Table: mean nearest-neighbour distance and density of crystals of space group P6_3mc

The table lists 9 crystals of space group P6_3mc together with their mean nearest-neighbour distance and density. All values were calculated with LDA in VASP.

```
crystal  mean nearest-neighbour distance (Å)  density (g/cm³)
Li2SO                                 1.9942             2.26
SiGe                                  2.3890             3.97
ZnS                                   2.2970             4.33
CdS                                   2.5009             4.98
CdI2                                  2.9465             6.06
HfTeS                                 2.6302             7.66
HgS                                   2.5258             7.77
TaSiC2                                1.9467             8.06
ZrNiGe                                2.4709             8.08
```

We find no clear trend connecting mean nearest-neighbour distance and density for these crystals. A useful pair is CdS and ZrNiGe. Their mean nearest-neighbour distance is almost equal (2.5009 Å and 2.4709 Å), but the density is 4.98 g/cm³ for CdS and 8.08 g/cm³ for ZrNiGe. In ZnS 4.33 g/cm³, CdS 4.98 g/cm³, HgS 7.77 g/cm³, a single element is swapped for the next member of its group. With each swap the density goes up. The highest density in this set belongs to ZrNiGe, and the lowest density belongs to Li2SO. Their values are 8.08 g/cm³ and 2.26 g/cm³.